## Films with (0001) faces that contain silver: calculated mean nearest-neighbour distance and density of states near the Fermi level

We compute the mean nearest-neighbour distance and density of states near the Fermi level of 18 films with (0001) faces that contain silver with PBEsol, using VASP 6.6.1, and collect the results in the table below.

| crystal | crystal structure | film | mean nearest-neighbour distance (Å) | DOS within 0.2 eV of the Fermi level (states/eV per atom) |
|---|---|---|---|---|
| Mg2AgAu(0001) | – | 8 Å, Ag at the surface | 2.6687 | 0.46 |
| CuAgAu(0001) | – | 13 Å, Au at the surface | 2.6586 | 0.29 |
| Ta5Co9Ag6(0001) | – | 10 Å, Ag at the surface | 2.4489 | 0.68 |
| CuAg2(0001) | – | 13 Å, Ag at the surface | 2.6566 | 0.28 |
| LiAg(0001) | – | 10 Å, Ag at the surface | 2.6767 | 0.36 |
| NiAgAu(0001) | – | 14 Å, Ni at the surface | 2.6984 | 1.30 |
| AlAg(0001) | – | 10 Å, Al at the surface | 2.8016 | 0.36 |
| Cu2Ag3(0001) | – | 12 Å, Cu at the surface | 2.6823 | 0.33 |
| InAg2(0001) | – | 8 Å, Ag at the surface | 2.8378 | 0.36 |
| AgAuPd(0001) | – | 14 Å, Pd at the surface | 2.7974 | 0.46 |
| Ag(0001) | hcp | 11.8 Å | 2.8614 | 0.29 |
| Li3Ag(0001) | P6_3/mmc | 11.6 Å | 2.7313 | 0.51 |
| AgIrRu(0001) | – | 13 Å, Ag at the surface | 2.6605 | 0.76 |
| CdCuAg(0001) | – | 13 Å, Cd at the surface | 2.7064 | 0.30 |
| Al2Ag3(0001) | – | 12 Å, Al at the surface | 2.8155 | 0.33 |
| Cu2Ag(0001) | – | 7 Å, Cu at the surface | 2.6521 | 0.35 |
| AgPd2(0001) | – | 7 Å, Pd at the surface | 2.7822 | 0.95 |
| Ag3Au2(0001) | – | 12 Å, Au at the surface | 2.8575 | 0.30 |

NiAgAu(0001) has the highest density of states near the Fermi level in the table (1.30 states/eV per atom), and CuAg2(0001) has the lowest density of states near the Fermi level (0.28 states/eV per atom). In this set, the mean nearest-neighbour distance does not follow the density of states near the Fermi level in any evident way.